### Computed substitution energy and change in volume per atom, point defects in crystals that contain titanium

Scope: 14 point defects in crystals that contain titanium. Quantities: substitution energy and change in volume per atom. Method: PBEsol, run in the unnamed code.

| crystal | crystal structure | defect | substitution energy (eV) | change in volume (%) |
|---|---|---|---|---|
| TiAl6W | P4/mmm | Fe-doped, cell of 32 atoms | −0.3 | −0.683 |
| TiAl4Mo | C2/m | V-doped, cell of 24 atoms | 0.0 | −0.418 |
| Li4TiNb3 | R-3m | Cu-doped, −1% biaxial strain in the (111) plane, cell of 32 atoms | −1.1 | −0.262 |
| TiVSiGe | Pm | Zn-doped, −0.8% biaxial strain in the (010) plane, cell of 24 atoms | 0.3 | 0.184 |
| TiSiC2 | R3m | Zr-doped, −1% biaxial strain in the (0001) plane, cell of 64 atoms | 0.5 | 0.476 |
| TiNbAl2Ru4 | R-3m | Hf-doped, cell of 32 atoms | −0.1 | 0.502 |
| TiCo3 | Cu3Au type | Nb-doped, cell of 32 atoms | 0.3 | 0.597 |
| Ti4TaAl2C3 | R3m | B-doped, cell of 40 atoms | 1.5 | 0.757 |
| Ti5Se4 | I4/m | Te-doped, cell of 27 atoms | 1.0 | 1.469 |
| TiZnO3 | R3c | Cd-doped, cell of 40 atoms | 0.9 | 1.471 |
| TiNbAl6 | C2/m | In-doped, cell of 24 atoms | 0.7 | 1.592 |
| Ti3SiC2 | P6_3/mmc | P-doped, cell of 48 atoms | 1.2 | 1.857 |
| TiO2 | I4_1/amd | Na-doped, cell of 54 atoms | 9.3 | 3.097 |
| TiSe | NiAs type | Sn-doped, cell of 36 atoms | 4.0 | 3.460 |

The change in volume per atom is largest for Sn-doped TiSe, at 3.460 %, and smallest for Fe-doped TiAl6W, at −0.683 %. Crystals with a larger change in volume per atom mostly have a higher substitution energy as well. Compare In-doped TiNbAl6 and B-doped Ti4TaAl2C3. The change in volume per atom is 1.592 % for In-doped TiNbAl6 and 0.757 % for B-doped Ti4TaAl2C3, and the substitution energy is 0.7 eV for In-doped TiNbAl6 and 1.5 eV for B-doped Ti4TaAl2C3. The crystal with the larger change in volume per atom thus has the lower substitution energy, against the tendency. Likewise, Hf-doped TiNbAl2Ru4 and Zn-doped TiVSiGe do not follow the tendency: although the change in volume per atom of Hf-doped TiNbAl2Ru4 (0.502 %) is larger than that of Zn-doped TiVSiGe (0.184 %), the substitution energy of Hf-doped TiNbAl2Ru4 (−0.1 eV) is lower than that of Zn-doped TiVSiGe (0.3 eV).

The energies given are for neutral defects. Atoms added or removed are exchanged with the pure elements.